## Calculated density of states near the Fermi level, mean nearest-neighbour distance, formation energy and minimum optical phonon frequency, crystals of space group I4/mmm

The table lists density of states near the Fermi level, mean nearest-neighbour distance, formation energy and minimum optical phonon frequency for 12 crystals of space group I4/mmm. We compute all values with PBEsol in GPAW.

```json
[
  {"crystal": "ZrTi2Si2", "DOS within 0.2 eV of the Fermi level (states/eV per atom)": 0.7, "mean nearest-neighbour distance (Å)": 2.52, "formation energy (eV/atom)": -0.7343, "min. optical phonon at Γ (cm⁻¹)": 168.0},
  {"crystal": "WGe2", "DOS within 0.2 eV of the Fermi level (states/eV per atom)": 0.3, "mean nearest-neighbour distance (Å)": 2.68, "formation energy (eV/atom)": -0.0441, "min. optical phonon at Γ (cm⁻¹)": 172.2},
  {"crystal": "Al3W", "DOS within 0.2 eV of the Fermi level (states/eV per atom)": 0.7, "mean nearest-neighbour distance (Å)": 2.70, "formation energy (eV/atom)": -0.0934, "min. optical phonon at Γ (cm⁻¹)": 187.2},
  {"crystal": "WSi2", "DOS within 0.2 eV of the Fermi level (states/eV per atom)": 0.1, "mean nearest-neighbour distance (Å)": 2.60, "formation energy (eV/atom)": -0.4400, "min. optical phonon at Γ (cm⁻¹)": 262.3},
  {"crystal": "PtBi2", "DOS within 0.2 eV of the Fermi level (states/eV per atom)": 0.4, "mean nearest-neighbour distance (Å)": 2.96, "formation energy (eV/atom)": -0.1294, "min. optical phonon at Γ (cm⁻¹)": 37.4},
  {"crystal": "Ag5Au4", "DOS within 0.2 eV of the Fermi level (states/eV per atom)": 0.3, "mean nearest-neighbour distance (Å)": 2.87, "formation energy (eV/atom)": -0.0510, "min. optical phonon at Γ (cm⁻¹)": 76.2},
  {"crystal": "CaCd2", "DOS within 0.2 eV of the Fermi level (states/eV per atom)": 0.4, "mean nearest-neighbour distance (Å)": 3.07, "formation energy (eV/atom)": -0.2726, "min. optical phonon at Γ (cm⁻¹)": 100.8},
  {"crystal": "ZrTa2", "DOS within 0.2 eV of the Fermi level (states/eV per atom)": 1.3, "mean nearest-neighbour distance (Å)": 2.84, "formation energy (eV/atom)": 0.0869, "min. optical phonon at Γ (cm⁻¹)": 139.6},
  {"crystal": "YRu2Si2", "DOS within 0.2 eV of the Fermi level (states/eV per atom)": 0.5, "mean nearest-neighbour distance (Å)": 2.52, "formation energy (eV/atom)": -0.9194, "min. optical phonon at Γ (cm⁻¹)": 141.8},
  {"crystal": "RbN2", "DOS within 0.2 eV of the Fermi level (states/eV per atom)": 0.6, "mean nearest-neighbour distance (Å)": 1.72, "formation energy (eV/atom)": -0.1831, "min. optical phonon at Γ (cm⁻¹)": 168.9},
  {"crystal": "TiAu2", "DOS within 0.2 eV of the Fermi level (states/eV per atom)": 0.6, "mean nearest-neighbour distance (Å)": 2.80, "formation energy (eV/atom)": -0.4824, "min. optical phonon at Γ (cm⁻¹)": 122.0},
  {"crystal": "ZrCo2Si2", "DOS within 0.2 eV of the Fermi level (states/eV per atom)": 0.5, "mean nearest-neighbour distance (Å)": 2.36, "formation energy (eV/atom)": -0.8800, "min. optical phonon at Γ (cm⁻¹)": 173.5}
]
```

We see a general tendency for a higher minimum optical phonon frequency to go with a smaller mean nearest-neighbour distance. WSi2 and RbN2 do not fit the tendency. With the higher minimum optical phonon frequency (262.3 cm⁻¹ against 168.9 cm⁻¹), WSi2 still has the larger mean nearest-neighbour distance (2.60 Å against 1.72 Å).

WSi2 has the highest minimum optical phonon frequency in the table, at 262.3 cm⁻¹, and PtBi2 the lowest, at 37.4 cm⁻¹. The 3 crystals that contain tungsten have a mean minimum optical phonon frequency of 207.2 cm⁻¹. The others average 125.4 cm⁻¹. WGe2 matches RbN2 closely in minimum optical phonon frequency (172.2 cm⁻¹ against 168.9 cm⁻¹) but not in mean nearest-neighbour distance, where it has 2.68 Å against 1.72 Å.